**Sheets that contain sulfur: computed electron affinity, minimum direct gap and ionisation energy**

Calculations with r2SCAN+D4 in VASP were carried out for 6 sheets that contain sulfur, and the resulting electron affinity, minimum direct gap and ionisation energy are collected in the table. Prior to these calculations, the geometries were relaxed using another method, PBE+D3(BJ).

```
crystal          form  electron affinity (eV)  minimum direct gap (eV)  ionisation energy (eV)
InS          3 layers                   4.659                     1.59                     6.2
In2SeS       2 layers                   4.646                     1.62                     6.2
Al2SeS       2 layers                   4.020                     2.89                     6.1
Sb2S3    single layer                   4.989                     1.16                     6.0
Ga2SeS       2 layers                   3.678                     2.24                     5.9
MgAl2S4      2 layers                   3.058                     2.91                     5.6
```

Of all entries, Sb2S3 has the largest electron affinity, at 4.989 eV, while MgAl2S4 has the smallest electron affinity, at 3.058 eV. Where a crystal has a larger electron affinity than another, its minimum direct gap is in most cases smaller. Exceptions exist, such as Al2SeS compared with Ga2SeS. The electron affinity of Al2SeS (4.020 eV) is larger than that of Ga2SeS (3.678 eV), but its minimum direct gap (2.89 eV) is larger than 2.24 eV.